# Crystals of two elements compared by volume per atom and density

With PBE in VASP 6.6.1, we calculate the volume per atom and density of 16 crystals of two elements and list them below. The mean atomic mass does not come from the calculations. It follows from the formula.

| crystal | structure | mean atomic mass (u) | volume per atom (Å³) | density (g/cm³) |
|---|---|---|---|---|
| BeS | Pnma | 20.5 | 16.1 | 2.1 |
| Mg4Sn | Im-3m | 43.2 | 30.0 | 2.4 |
| GaS3 | Im-3m | 41.5 | 17.9 | 3.9 |
| Cd3Cl2 | P1 | 81.6 | 32.1 | 4.2 |
| AlAs4 | P4/mmm | 65.3 | 24.3 | 4.5 |
| TmI4 | Ccce | 135.3 | 44.5 | 5.0 |
| SnF5 | P-62m | 35.6 | 10.9 | 5.4 |
| CdH3 | Cu3Au type | 28.9 | 8.5 | 5.6 |
| Sb2Se3 | I4/mmm | 96.1 | 27.8 | 5.7 |
| GaSb3 | P3m1 | 108.8 | 31.2 | 5.8 |
| NbAs | P6/mmm | 83.9 | 19.6 | 7.1 |
| CsW | zinc blende | 158.4 | 33.7 | 7.8 |
| Cd3Mo | P6_3/mmc | 108.3 | 19.4 | 9.3 |
| Hf4F3 | P-42m | 110.1 | 17.2 | 10.6 |
| HfMo | CsCl type | 137.2 | 18.3 | 12.4 |
| PtC | CsCl type | 103.5 | 11.1 | 15.5 |

Where the density is higher, the mean atomic mass tends to be higher too. The tendency fails for NbAs against TmI4: the density of NbAs is higher (7.1 g/cm³ versus 5.0 g/cm³), and still its mean atomic mass is lower (83.9 u versus 135.3 u). Although the atoms of TmI4 are heavier than those of NbAs, they occupy more space: 44.5 Å³ per atom compared with 19.6 Å³. Density is mean atomic mass over volume per atom, so this difference in volume makes TmI4 the less dense crystal. We find a further counterexample in CdH3 and Cd3Cl2. The density of CdH3 is higher (5.6 g/cm³ compared with 4.2 g/cm³), but the mean atomic mass of CdH3 is lower than that of Cd3Cl2, at 28.9 u against 81.6 u. Why is Cd3Cl2 less dense than CdH3 although its atoms are heavier? Density equals mean atomic mass over volume per atom, and the volume per atom of Cd3Cl2 is 32.1 Å³, against 8.5 Å³ for CdH3. That larger volume more than makes up for the heavier atoms. For CdH3 and Sb2Se3, the density is almost equal at 5.6 g/cm³ and 5.7 g/cm³, whereas the mean atomic mass comes to 28.9 u and 96.1 u.